### Table of mean nearest-neighbour distance and density of states near the Fermi level for crystals that contain tantalum

The table below gives the mean nearest-neighbour distance and density of states near the Fermi level for 12 crystals that contain tantalum, all of them calculated with PBEsol in VASP 6.6.1.

| crystal | structure | mean nearest-neighbour distance (Å) | DOS within 0.2 eV of the Fermi level (states/eV per atom) |
|---|---|---|---|
| Ta3NbCN3 | Cm | 2.0040 | 0.31 |
| TiTa | P-3m1 | 2.8500 | 1.43 |
| TaCo3Ru2 | P3m1 | 2.5016 | 1.12 |
| Hf4TaC2N3 | R-3m | 2.2422 | 0.28 |
| Ta6AlPt | Pm-3 | 2.6396 | 1.19 |
| TiTa | CsCl type | 2.7962 | 1.96 |
| TiTa2VSi4 | P2/m | 2.4784 | 0.68 |
| TaAl3Ag2 | P4mm | 2.8056 | 0.43 |
| TaWC2 | P-3m1 | 2.2180 | 0.46 |
| TaNbMo2Si4 | Pmmm | 2.5424 | 0.59 |
| BaLu2Ta | P-6m2 | 3.1257 | 1.27 |
| HfTa | R-3m | 3.0270 | 1.35 |

On the whole, the density of states near the Fermi level rises with the mean nearest-neighbour distance: where the mean nearest-neighbour distance is larger, the density of states near the Fermi level is mostly higher too. An exception is TaAl3Ag2: its mean nearest-neighbour distance of 2.8056 Å is larger than that of TaCo3Ru2 (2.5016 Å), but its density of states near the Fermi level is lower, 0.43 states/eV per atom compared with 1.12 states/eV per atom.